**Formation energy, mean nearest-neighbour distance and transverse speed of sound: results for crystals of space group R3**

For 13 crystals of space group R3, we calculated formation energy, mean nearest-neighbour distance and transverse speed of sound with MACE-MPA-0 in MACE 0.3.16. The results are in the table. The column with mean atomic mass needs no calculation. The formula fixes it.

| crystal | mean atomic mass (u) | formation energy (eV/atom) | mean nearest-neighbour distance (Å) | transverse speed of sound (km/s) |
|---|---|---|---|---|
| TiAl3O6 | 22 | -3.0682 | 1.8852 | 5.218 |
| Al3InO6 | 29 | -2.7527 | 1.9084 | 4.672 |
| AlGa2InO6 | 38 | -2.1788 | 1.9481 | 3.718 |
| Al3GaIn4O12 | 40 | -2.2209 | 1.9877 | 3.700 |
| LuYScAlO6 | 43 | -3.5098 | 2.0302 | 3.619 |
| LuY2ScO6 | 49 | -3.7054 | 2.1604 | 3.430 |
| AlCuSn2O6 | 42 | -1.7801 | 1.9959 | 3.226 |
| V3FeSi4 | 40 | -0.4266 | 2.3855 | 3.171 |
| Sc3GaIn2N6 | 43 | -0.9082 | 2.0566 | 3.071 |
| La2LuInO6 | 66 | -3.1322 | 2.2340 | 2.482 |
| K2BiSbO6 | 50 | -1.5643 | 2.1677 | 2.370 |
| LaScRu2O6 | 48 | -2.1964 | 2.1026 | 2.250 |
| La5YO9 | 62 | -3.5962 | 2.3829 | 2.166 |

In most cases, the crystal with the larger mean nearest-neighbour distance has the lower transverse speed of sound. Compare V3FeSi4 and LaScRu2O6. V3FeSi4 has a larger mean nearest-neighbour distance (2.3855 Å, against 2.1026 Å for LaScRu2O6), but a higher transverse speed of sound (3.171 km/s, against 2.250 km/s).